Maximum atomic spin moment, formation energy and volume per atom of crystals that contain copper: calculated values

Calculations with PBE in VASP 6.6.1 gave the maximum atomic spin moment, formation energy and volume per atom of 14 crystals that contain copper, which the table reports. The mean atomic mass follows from the chemical formula and is not a result of the calculations.

```
crystal                max. spin moment of an atom (μB)  formation energy (eV/atom)  mean atomic mass (u)  volume per atom (Å³)
MnCuGe2O6 (R3)                                      4.0                       −1.35                    36                 10.43
BaCu2GeO4 (P-3m1)                                   0.1                       −1.00                    50                 17.48
CdCuSn2O6 (R3)                                      0.6                       −1.23                    51                 12.64
Co3NiCu4 (P4/mmm)                                   1.7                        0.14                    61                 11.47
CoCu2 (C2/m)                                        1.6                        0.15                    62                 11.69
NiCu5 (P-6m2)                                       0.1                        0.01                    63                 11.78
LaMg2NiCu8 (P6_3/mmc)                               0.0                       −0.18                    63                 15.05
Y3CrCu5 (R-3)                                       3.4                       −0.10                    71                 18.63
Mn2CoCuSb2 (R3m)                                    3.7                       −0.04                    79                 17.57
Sr3Cd4Co3Cu5 (P6_3mc)                               1.3                        0.06                    80                 19.78
HfMnCuP (I4_1/amd)                                  2.7                       −0.58                    82                 14.17
LuNiCuGe2 (P4/nmm)                                  0.0                       −0.49                    88                 16.31
CuRh2 (I4/mcm)                                      0.8                        0.28                    90                 13.88
TiV4CuBi2 (I4/mcm)                                  1.1                        0.26                    92                 17.01
```

Within this table, knowing the mean atomic mass of a crystal does not indicate its maximum atomic spin moment. For Mn2CoCuSb2 and Sr3Cd4Co3Cu5, the mean atomic mass nearly coincides (79 u, 80 u), while the maximum atomic spin moment separates them (3.7 μB, 1.3 μB). For the 3 crystals that contain manganese, the mean maximum atomic spin moment is 3.5 μB. The remaining entries average 1.0 μB. With PBE, calculated volumes are usually a little too large, which makes the densities a little too low.